Below are the density of states near the Fermi level and Fermi velocity of 7 crystals that contain carbon. They were calculated with PBEsol. The program was Quantum ESPRESSO. The geometries come from an earlier relaxation with LDA, a separate method. The mean atomic mass is not a result of the calculations. It follows from the formula of each crystal. A calculated result does not prove that a crystal can be made. Some of these crystals exist only on paper.

| crystal | structure | mean atomic mass (u) | DOS within 0.2 eV of the Fermi level (states/eV per atom) | mean Fermi velocity (×10⁵ m/s) |
|---|---|---|---|---|
| SiC | WC type | 20.05 | 0.28 | 10.871 |
| TaC | zinc blende | 96.48 | 0.35 | 7.052 |
| WC | zinc blende | 97.93 | 0.48 | 4.746 |
| TiMoCN | P4/mmm | 42.46 | 0.49 | 6.339 |
| TiVCN | P4/mmm | 31.21 | 0.51 | 5.060 |
| MoC | zinc blende | 53.98 | 0.59 | 3.986 |
| TiCrCN | P4/mmm | 31.47 | 0.63 | 3.389 |

- No crystal in the table has a Fermi velocity above that of SiC, which is 10.871 ×10⁵ m/s. None has a Fermi velocity below that of TiCrCN, which is 3.389 ×10⁵ m/s.
- In most cases, the crystal with the higher Fermi velocity has the lower density of states near the Fermi level.
- TiMoCN and WC form an exception. TiMoCN has the higher Fermi velocity of the two, with 6.339 ×10⁵ m/s against 4.746 ×10⁵ m/s. Its density of states near the Fermi level, however, is higher, with 0.49 states/eV per atom against 0.48 states/eV per atom.